This table summarises the volume per atom, minimum optical phonon frequency, Debye temperature and shear modulus of 9 crystals that contain gallium. The values are not measured but were calculated with GFN1-xTB in tblite.

```
crystal            volume per atom (Å³)  min. optical phonon at Γ (cm⁻¹)  elastic Debye temperature (K)  shear modulus (GPa)
Al2Ga5SbAs6 (R3m)                 24.02                               17                          240.7                   21
Ga2InBAs4 (P3m1)                  21.56                               26                          264.8                   26
Al2GaAs3 (I-4m2)                  22.44                               59                          303.3                   28
Ga4SbAsP2 (P-42m)                 24.35                               59                          292.1                   30
Ga5As4N (Imm2)                    21.32                               53                          300.6                   33
Al5GaAs3P3 (Cm)                   21.67                               50                          376.9                   33
Al2Ga2SbP3 (Pm)                   22.92                               48                          354.5                   34
Al4GaP5 (I-4)                     21.62                              117                          447.4                   36
Ga3InSbN3 (Pmm2)                  15.89                               47                          326.4                   39
```

Within this set, the highest Debye temperature belongs to Al4GaP5 (447.4 K), while the lowest Debye temperature is found for Al2Ga5SbAs6 (240.7 K). The table shows a broad tendency for the Debye temperature to follow the shear modulus: where the shear modulus is higher, the Debye temperature is usually higher too. Ga3InSbN3 departs from this tendency. Its shear modulus is higher than that of Al5GaAs3P3 (39 GPa against 33 GPa), yet its Debye temperature is lower (326.4 K against 376.9 K). The 4 crystals that contain phosphorus have a mean Debye temperature of 367.7 K, compared with 287.2 K for the remainder.